This table collects calculated band gaps for 7 crystals with the zinc-blende structure, obtained with r2SCAN in VASP. A prior relaxation with PBE provided the crystal structures for these calculations. The mean atomic mass is not a calculated result but follows from the formula.

```json
[
  {"crystal": "CdTe", "mean atomic mass (u)": 120.0, "band gap (eV)": 1.101},
  {"crystal": "ZnTe", "mean atomic mass (u)": 96.5, "band gap (eV)": 1.672},
  {"crystal": "CdSe", "mean atomic mass (u)": 95.7, "band gap (eV)": 0.954},
  {"crystal": "CrSb", "mean atomic mass (u)": 86.9, "band gap (eV)": 0.000},
  {"crystal": "ZnSe", "mean atomic mass (u)": 72.2, "band gap (eV)": 1.710},
  {"crystal": "ZnS", "mean atomic mass (u)": 48.7, "band gap (eV)": 2.569},
  {"crystal": "ZnO", "mean atomic mass (u)": 40.7, "band gap (eV)": 1.053}
]
```

The mean atomic mass does not follow the band gap in any clear way here. Replacing one element by the next in its group does not move the band gap in one direction: ZnO 1.053 eV, ZnS 2.569 eV, ZnSe 1.710 eV, ZnTe 1.672 eV.